# Values of ionisation energy, minimum direct gap and electron affinity in a set of films with (10-10) faces

Below are PW91 values of ionisation energy, minimum direct gap and electron affinity for 6 films with (10-10) faces, all calculated with VASP. All calculations used structures relaxed beforehand with PBE.

| crystal | crystal structure | film | ionisation energy (eV) | minimum direct gap (eV) | electron affinity (eV) |
|---|---|---|---|---|---|
| Pb4SeS3(10-10) | R-3m | 6.2 Å | 4.7 | 0.3 | 4.4 |
| GaIn5P6(10-10) | P31m | 6.2 Å | 5.5 | 1.4 | 4.2 |
| PbS(10-10) | P6_3mc | 7.1 Å | 5.1 | 0.9 | 4.2 |
| SiGe3(10-10) | P6_3mc | 7.0 Å, H-capped | 4.6 | 1.1 | 3.6 |
| AlN(10-10) | wurtzite | 10.8 Å | 5.7 | 2.7 | 3.1 |
| SiC(10-10) | P6_3mc | 10.7 Å, H-capped | 5.1 | 2.6 | 2.5 |

The minimum direct gap is usually smaller where the electron affinity is larger. Exceptions exist. One is GaIn5P6(10-10), whose electron affinity of 4.2 eV is larger than the 3.6 eV of SiGe3(10-10), while its minimum direct gap of 1.4 eV is larger than the 1.1 eV of SiGe3(10-10). Of all entries, AlN(10-10) has the largest minimum direct gap, at 2.7 eV, and Pb4SeS3(10-10) the smallest minimum direct gap, at 0.3 eV.